# Electron affinity, band gap and ionisation energy of films that contain sulfur

We calculated the electron affinity, band gap and ionisation energy of 6 films that contain sulfur with optB88-vdW in CP2K 2026.2. The results are collected in the table below. All structures had first been relaxed with PBE. The properties were then calculated with another method.

\begin{tabular}{lrrrrr}
\hline
crystal & crystal structure & film & electron affinity (eV) & band gap (eV) & ionisation energy (eV) \\
\hline
Cu3AuSO(11-20) & R3m & 6.6 Å & 4.50 & 0.98 & 5.48 \\
NaYS2(11-20) & R-3m & 8.0 Å & 2.82 & 2.47 & 5.29 \\
InCuSeS(010) & Cc & 8.1 Å & 4.59 & 0.64 & 5.22 \\
NaS2(110) & I-42d & 3.4 Å & 2.92 & 2.22 & 5.14 \\
Pb2SeS(11-20) & R-3m & 4.3 Å & 3.27 & 1.66 & 4.92 \\
Pb6SeS5(010) & C2/m & 19.2 Å & 4.18 & 0.24 & 4.42 \\
\hline
\end{tabular}

The band gap is largest for NaYS2(11-20), at 2.47 eV, and smallest for Pb6SeS5(010), at 0.24 eV. The electron affinity and the band gap tend to move in opposite directions: a larger electron affinity usually goes with a smaller band gap.

Cu3AuSO(11-20) and Pb6SeS5(010) do not follow this tendency. Cu3AuSO(11-20) has the larger electron affinity (4.50 eV against 4.18 eV), but its band gap is larger (0.98 eV against 0.24 eV). The mean band gap is 0.85 eV for the 3 crystals that contain selenium and 1.89 eV for the crystals that do not.